### Crystals of three elements: calculated band gaps

For 7 crystals of three elements, the band gaps were computed with r2SCAN0+SOC. The program used was the unnamed code. The table summarises the results. The geometry of each crystal was fixed in advance by a relaxation with r2SCAN. Unlike the other columns, the mean atomic mass does not come from the calculations but from the formula of each crystal.

| crystal | structure | mean atomic mass (u) | band gap (eV) |
|---|---|---|---|
| GaAuS2 | I-42d | 82.70 | 1.8 |
| AgGaS2 | I-42d | 60.43 | 3.2 |
| Be4Te3O | P-43m | 54.36 | 1.4 |
| NaGaS2 | I-42d | 39.21 | 4.8 |
| Be4Se3O | P-43m | 36.12 | 3.5 |
| LiGaS2 | I-42d | 35.20 | 5.2 |
| Be4S3O | P-43m | 18.53 | 4.5 |

Broadly speaking, the mean atomic mass decreases as the band gap increases in this set, so that a larger band gap generally means a lower mean atomic mass. Not every crystal fits this picture. For GaAuS2 the band gap is 1.8 eV, which is larger than the 1.4 eV of Be4Te3O, but for Be4Te3O the mean atomic mass is 54.36 u, and that of GaAuS2, 82.70 u, is higher.

The series Be4S3O 4.5 eV, Be4Se3O 3.5 eV, Be4Te3O 1.4 eV is instructive. Only one element changes, moving down a group of the periodic table, and the band gap falls at every step. The band gap ranges from 1.4 eV for Be4Te3O to 5.2 eV for LiGaS2.